## Numerical results for crystals of space group R-3m that contain nitrogen: lattice parameter a and density of states near the Fermi level

Listed below are 13 crystals of space group R-3m that contain nitrogen with their lattice parameter a and density of states near the Fermi level, calculated in CP2K at the PBE level. The column of mean atomic mass is derived from the formula alone.

```
crystal	a (Å)	mean atomic mass (u)	DOS within 0.2 eV of the Fermi level (states/eV per atom)
Ca2N	3.6295	31.4	0.30
Zr4C3N	3.3095	51.9	0.16
Zr5C2N3	3.2954	52.2	0.25
Zr2Hf2C3N	3.2949	73.7	0.17
Hf5C2N3	3.2362	95.8	0.23
Hf4CN3	3.2221	96.0	0.27
TaNb4N5	3.1227	62.3	0.48
Nb4VN5	3.0838	49.3	0.59
Ti5C2N3	3.0307	30.5	0.34
Ti2N	3.0240	36.6	0.83
Mo2N	2.9082	68.6	0.59
W2N	2.8903	127.2	0.57
Ru2N	2.7649	72.0	1.09
```

The density of states near the Fermi level ranges from 0.16 states/eV per atom for Zr4C3N to 1.09 states/eV per atom for Ru2N. Across the table, the lattice parameter a mostly decreases as the density of states near the Fermi level increases. Ca2N and Zr2Hf2C3N depart from this tendency. The density of states near the Fermi level of Ca2N is higher (0.30 states/eV per atom against 0.17 states/eV per atom), but its lattice parameter a is larger (3.6295 Å against 3.2949 Å). Ti2N and W2N form another exception. Of the two, Ti2N has the higher density of states near the Fermi level, 0.83 states/eV per atom against 0.57 states/eV per atom, but its lattice parameter a of 3.0240 Å is larger than the 2.8903 Å of W2N. A mean density of states near the Fermi level of 0.24 states/eV per atom is found for the 6 crystals that contain carbon, compared with 0.64 states/eV per atom for the rest.